**Point defects in crystals that contain nitrogen compared by outward shift of the neighbours and maximum shift of a host atom**

The following 15 point defects in crystals that contain nitrogen were calculated with PBE+D3(BJ), using VASP 6.6.1. For each crystal the table shows the outward shift of the neighbours and maximum shift of a host atom.

```
crystal    crystal structure                                                                defect  mean outward shift of neighbours (Å)  max. shift of a host atom (Å)
CuC2S2N2                 P-1                                           S vacancy, cell of 27 atoms                                 0.145                           0.59
Zn2NCl                  P3m1  Cl vacancy, +2% biaxial strain in the (0001) plane, cell of 35 atoms                                -0.418                           0.52
TiIN                    Pmmn                                           N vacancy, cell of 23 atoms                                 0.117                           0.37
AlB5P3N3                  Cm                       N-on-P antisite (site 2 of 3), cell of 36 atoms                                -0.243                           0.35
AlBN2                     Cm                             B vacancy (site 1 of 3), cell of 35 atoms                                 0.286                           0.31
AlBPN                  P-6m2                                           N vacancy, cell of 35 atoms                                 0.029                           0.24
Sc3Se3N                P-62m                                           N vacancy, cell of 27 atoms                                 0.216                           0.22
TiBrN                   Pmmn                                          Br vacancy, cell of 23 atoms                                 0.152                           0.21
Ti2BrN2Cl                R3m                            Ti vacancy (site 2 of 2), cell of 23 atoms                                 0.152                           0.19
ZrBrN                   Pmmn                                           N vacancy, cell of 23 atoms                                 0.056                           0.12
ZrHfN2Cl2                R3m                   N vacancy (next to 1 Hf and 3 Zr), cell of 23 atoms                                 0.016                           0.12
ZrNCl                   R-3m                                           N vacancy, cell of 23 atoms                                 0.024                           0.11
ZrHfI2N2                 R3m                   N vacancy (next to 1 Hf and 3 Zr), cell of 23 atoms                                 0.038                           0.08
Hf2BrN2Cl                R3m                                          Br vacancy, cell of 23 atoms                                 0.003                           0.07
HfNCl                   R-3m                                          Cl vacancy, cell of 23 atoms                                 0.001                           0.07
```

For this set of crystals, the outward shift of the neighbours does not follow the maximum shift of a host atom in any obvious way.